We calculated the densities of states near the Fermi level of 18 crystals of two elements with PBEsol. The calculations were run in GPAW, and the results are collected in the table below. The crystal structures were relaxed beforehand with PBE+D3(BJ), a different method from the one used for the values here. The mean atomic mass needs no calculation of this kind, since it is fixed by the formula of each crystal.

| crystal | structure | mean atomic mass (u) | DOS within 0.2 eV of the Fermi level (states/eV per atom) |
|---|---|---|---|
| SnO | P4/nmm | 67.35 | 0.041 |
| PtSe2 | CdI2 type | 117.67 | 0.254 |
| HfTe2 | CdI2 type | 144.56 | 0.305 |
| TiSe2 | CdI2 type | 68.60 | 0.313 |
| HfTe3 | P2_1/m | 140.32 | 0.336 |
| ZrTe2 | CdI2 type | 115.47 | 0.342 |
| TaTe2 | C2/m | 145.38 | 0.367 |
| PdBi2 | I4/mmm | 174.79 | 0.398 |
| PdAs2 | I4/mmm | 85.42 | 0.411 |
| PtSb2 | I4/mmm | 146.20 | 0.433 |
| TiTe2 | CdI2 type | 101.02 | 0.457 |
| PtSn2 | I4/mmm | 144.17 | 0.529 |
| RhTe2 | CdI2 type | 119.37 | 0.538 |
| PtPb2 | I4/mmm | 203.16 | 0.602 |
| VS2 | CdI2 type | 38.35 | 0.682 |
| TaS2 | P6_3/mmc | 81.69 | 0.751 |
| TaSe2 | R3m | 112.96 | 0.788 |
| RuS2 | P6_3/mmc | 55.06 | 0.935 |

In this table the mean atomic mass and the density of states near the Fermi level show no clear relation to each other. A simple case is the series TiTe2 0.457 states/eV per atom, ZrTe2 0.342 states/eV per atom, HfTe2 0.305 states/eV per atom: one element steps down its group, and with every step the density of states near the Fermi level falls.